Listed here are 9 crystals that contain hafnium with their band gaps, calculated at the TPSS level using Quantum ESPRESSO. The crystal structures were relaxed beforehand with a different method, r2SCAN. Unlike the other columns, the mean atomic mass was not calculated but derived from the formula of each crystal.

```json
[
  {"crystal": "Ba2ZrHfO6 (Fm-3m)", "band gap (eV)": 3.57, "mean atomic mass (u)": 64.0},
  {"crystal": "HfSiO4 (I4_1/amd)", "band gap (eV)": 5.69, "mean atomic mass (u)": 45.1},
  {"crystal": "Hf4Nb2CN5 (P-3m1)", "band gap (eV)": 0.00, "mean atomic mass (u)": 81.8},
  {"crystal": "HfTaMoC3 (P3m1)", "band gap (eV)": 0.00, "mean atomic mass (u)": 81.9},
  {"crystal": "HfB2 (P6/mmm)", "band gap (eV)": 0.00, "mean atomic mass (u)": 66.7},
  {"crystal": "HfTiO4 (P4/nbm)", "band gap (eV)": 3.23, "mean atomic mass (u)": 48.4},
  {"crystal": "Hf4Mo2CN5 (P-3m1)", "band gap (eV)": 0.00, "mean atomic mass (u)": 82.3},
  {"crystal": "Zr3HfO8 (Amm2)", "band gap (eV)": 4.36, "mean atomic mass (u)": 48.3},
  {"crystal": "Hf3N2O3 (Cmcm)", "band gap (eV)": 3.42, "mean atomic mass (u)": 76.4}
]
```

Crystals with a higher mean atomic mass mostly have a smaller band gap. Ba2ZrHfO6 does not fit this tendency: its mean atomic mass is higher than that of HfTiO4 (64.0 u against 48.4 u), yet its band gap is larger (3.57 eV against 3.23 eV).